For 9 point defects in crystals that contain magnesium, the density of states near the Fermi level, distance to the site's neighbours and change in volume per atom were calculated with PBEsol using the unnamed code and are given below.

| crystal | crystal structure | defect | DOS within 0.4 eV of the Fermi level (states/eV per atom) | mean distance to neighbours (Å) | change in volume (%) |
|---|---|---|---|---|---|
| MgCu3Se2S2 | P3m1 | Ag-doped, cell of 32 atoms | 0.625 | 2.4448 | -0.3 |
| MgRhF6 | R-3 | Sb-doped, cell of 32 atoms | 0.510 | 1.9004 | 1.4 |
| Mg2AlIn | P2/m | Sn-doped, cell of 32 atoms | 0.414 | 3.1810 | 1.3 |
| LiMg7 | P-6m2 | 25% Zr | 0.454 | 3.1302 | 0.5 |
| Mg2Pd3Si | R-3m | Ge-doped, cell of 24 atoms | 0.262 | 2.4978 | 0.9 |
| MgSi | P-1 | Pb-doped, cell of 36 atoms | 0.302 | 3.0013 | 2.0 |
| Mg2Sc6O | Fm-3m | Ni-doped, cell of 36 atoms | 1.158 | 3.0589 | -2.1 |
| MgSnAs2 | R3m | Te-doped, cell of 28 atoms | 0.138 | 2.7798 | 2.3 |
| Mg6GaSb | Pmm2 | Sn-doped, cell of 32 atoms | 0.441 | 3.1298 | -0.2 |

With 1.158 states/eV per atom, Ni-doped Mg2Sc6O shows the highest density of states near the Fermi level. Te-doped MgSnAs2 shows the lowest, with 0.138 states/eV per atom. In most cases, the change in volume per atom is smaller where the density of states near the Fermi level is higher. The trend does not hold for Sb-doped MgRhF6 and Ge-doped Mg2Pd3Si. Although the density of states near the Fermi level of Sb-doped MgRhF6 is higher (0.510 states/eV per atom versus 0.262 states/eV per atom), its change in volume per atom, 1.4 %, is larger than that of Ge-doped Mg2Pd3Si, 0.9 %.